The following table summarises density of states near the Fermi level and formation energy for 14 crystals that contain titanium. The values were computed in Quantum ESPRESSO 7.5 at the PBE level. Mean atomic masses were determined from the formulae and are not outputs of the calculations.

| crystal | structure | mean atomic mass (u) | DOS within 0.2 eV of the Fermi level (states/eV per atom) | formation energy (eV/atom) |
|---|---|---|---|---|
| Ti2ZnPt | P4mm | 89.0 | 0.62 | -0.5413 |
| TiMo2 | CdI2 type | 79.9 | 1.08 | -0.1206 |
| Ti3TaSi4 | Pmmm | 54.6 | 0.61 | -0.4532 |
| TiTaIr4 | F-43m | 166.3 | 1.33 | -0.2940 |
| ZrTi4N5 | I4/mmm | 35.3 | 0.43 | -1.7008 |
| ZrTi3Si4 | Pmm2 | 43.4 | 0.48 | -0.5167 |
| HfTi2V2N5 | R3m | 44.6 | 0.59 | -1.3998 |
| TiTa2W3 | P2/m | 160.2 | 0.99 | -0.0393 |
| HfTi2CN2 | I4mm | 52.4 | 0.33 | -1.4879 |
| TiMo4 | I4/m | 86.3 | 0.62 | -0.1229 |
| TiAl2 | Cmmm | 33.9 | 0.44 | -0.4368 |
| TiNb3N4 | Pm-3m | 47.8 | 0.51 | -1.1711 |
| TiNbAl4 | Amm2 | 41.5 | 0.63 | -0.3426 |
| TiTaN2 | R-3m | 64.2 | 0.43 | -1.3345 |

On the whole, the formation energy is higher where the density of states near the Fermi level is higher, although the tendency is not strict. The tendency does not hold for Ti2ZnPt compared with TiAl2. With density of states near the Fermi level values of 0.62 states/eV per atom and 0.44 states/eV per atom, their formation energies are -0.5413 eV/atom and -0.4368 eV/atom, so the formation energy of Ti2ZnPt is lower. Values of the density of states near the Fermi level range from 0.33 states/eV per atom for HfTi2CN2 to 1.33 states/eV per atom for TiTaIr4.